The table lists density and volume per atom for 11 crystals of three elements, calculated with PBE+D3 in VASP. The mean atomic mass column comes from the formula, not from the calculations.

```
crystal	structure	density (g/cm³)	mean atomic mass (u)	volume per atom (Å³)
BPO4	I-4	2.75	17.63	10.65
MgAl2C2	P-3m1	3.01	20.46	11.29
Ti3AlC	Pm-3m	4.27	36.52	14.20
CaMn2P2	P-3m1	4.30	42.38	16.38
NaCrO2	R-3m	4.34	26.75	10.23
RbCdF3	cubic perovskite	4.68	50.97	18.09
BaTiO3	P4mm	5.88	46.64	13.16
YNi2P2	I4/mmm	6.51	53.65	13.68
BiClO	P4/nmm	7.54	86.81	19.12
LaIrSi3	I4mm	7.76	83.08	17.77
CePt3B	P4mm	15.38	147.23	15.90
```

The volume per atom of BiClO, 19.12 Å³, is the largest in the table. That of NaCrO2, 10.23 Å³, is the smallest. Crystals with a larger volume per atom mostly have a higher mean atomic mass, with some exceptions. One exception: the volume per atom of CaMn2P2 is larger than that of YNi2P2, 16.38 Å³ against 13.68 Å³, yet its mean atomic mass, 42.38 u, is lower than 53.65 u.